For 16 crystals of space group R3, the table gives the band gap, effective electron mass and volume per atom that VASP 6.6.1 yields at the PBE level.

| crystal | band gap (eV) | electron mass (mₑ) | volume per atom (Å³) |
|---|---|---|---|
| ZrTiNi2O6 | 1.15 | 2.539 | 10.9 |
| Ga2InBiO6 | 1.88 | 0.631 | 12.4 |
| MgTi2CdO6 | 3.14 | 2.748 | 11.3 |
| Sc2GaInS6 | 0.93 | 0.548 | 21.1 |
| Na3NbH6O7 | 4.47 | 0.611 | 10.3 |
| YAl4Ga2InO12 | 2.81 | 0.321 | 10.4 |
| Na3Ta2AgSb2O12 | 2.04 | 0.469 | 12.1 |
| ZnPdPb2O6 | 0.37 | 1.490 | 13.3 |
| KNaP2O6 | 4.43 | 0.500 | 11.5 |
| Hf2MnZnO6 | 2.11 | 0.500 | 12.1 |
| Ta2AgHO6 | 2.34 | 1.317 | 12.9 |
| LuYAl2O6 | 5.27 | 0.446 | 10.4 |
| MgTeO | 0.42 | 0.495 | 17.5 |
| AlGa4In3O12 | 1.84 | 0.198 | 11.0 |
| Ga6AsP5 | 1.15 | 0.170 | 21.3 |
| AlGa5N6 | 2.09 | 0.186 | 11.6 |

Crystals with a larger volume per atom mostly have a smaller band gap. An exception is Ta2AgHO6, whose volume per atom of 12.9 Å³ is larger than that of ZrTiNi2O6 (10.9 Å³), while its band gap, 2.34 eV, is larger than that of ZrTiNi2O6, 1.15 eV. Compare KNaP2O6 and AlGa5N6: the volume per atom is almost equal (11.5 Å³, 11.6 Å³), whereas the band gap differs clearly (4.43 eV, 2.09 eV). The calculations do not tell whether each of these crystals can actually be made. Some of them exist only on paper.